### Calculated work function and maximum atomic spin moment across films with (010) faces

We compute the work function and maximum atomic spin moment of 10 films with (010) faces with r2SCAN, using the unnamed code, and collect the results in the table. A relaxation with PBE precedes these calculations and fixes the structures.

| crystal | crystal structure | film | work function (eV) | max. spin moment of an atom (μB) |
|---|---|---|---|---|
| TiVO4(010) | Pmn2_1 | 7.4 Å | 5.018 | 0.9 |
| Fe5Co(010) | Cmmm | 6.0 Å | 4.892 | 3.0 |
| MnZnPd4(010) | P2_1/m | 8.3 Å | 4.524 | 4.3 |
| CrAs(010) | Pnma | 7.2 Å | 5.025 | 3.1 |
| GdScSi2(010) | Amm2 | 12.5 Å | 3.508 | 7.3 |
| MnFe2Co(010) | Imm2 | 8.1 Å | 4.766 | 3.6 |
| Mn2WB4(010) | Immm | 4.6 Å | 5.020 | 2.9 |
| Fe2CoPt(010) | Immm | 6.4 Å | 4.885 | 3.2 |
| MnFe6Co(010) | – | 8 Å, Mn at the surface | 4.779 | 3.7 |
| Fe3Co(010) | – | 8 Å, Co at the surface | 4.888 | 3.0 |

A larger maximum atomic spin moment tends to go with a smaller work function in this set. CrAs(010) and TiVO4(010) run against this tendency: CrAs(010) has the larger maximum atomic spin moment of the two (3.1 μB against 0.9 μB), yet its work function, 5.025 eV, is larger than that of TiVO4(010), 5.018 eV. The work function ranges from 3.508 eV for GdScSi2(010) to 5.025 eV for CrAs(010).